Crystals of space group P3m1: computed elastic constant C12 and minimum optical phonon frequency

Using SevenNet 0.13.0 at the SevenNet-l3i5 level, we obtain the elastic constant C12 and minimum optical phonon frequency of 8 crystals of space group P3m1, listed in the table. The column for the mean atomic mass follows from each formula and needs no calculation.

```
crystal     C12 (GPa)  min. optical phonon at Γ (cm⁻¹)  mean atomic mass (u)
MgBe3O4        106.67                            122.5                  14.4
ZrHfCrN3       163.42                             95.7                  60.6
Ta2VWP4        130.48                             80.8                  90.1
BaTiTe3         62.49                             54.8                 113.6
Nb2GeC          66.50                             44.5                  67.6
Si5GeSn2        39.80                             29.5                  56.3
Mn2HgTe2Se      35.51                             24.5                 107.4
Hg4SeS3         41.14                             19.9                 122.2
```

Crystals with a higher minimum optical phonon frequency mostly have a higher elastic constant C12 as well. MgBe3O4 departs from this tendency. Its minimum optical phonon frequency is higher than that of ZrHfCrN3 (122.5 cm⁻¹ against 95.7 cm⁻¹), but its elastic constant C12 is lower (106.67 GPa against 163.42 GPa). The elastic constant C12 spans from 35.51 GPa for Mn2HgTe2Se to 163.42 GPa for ZrHfCrN3.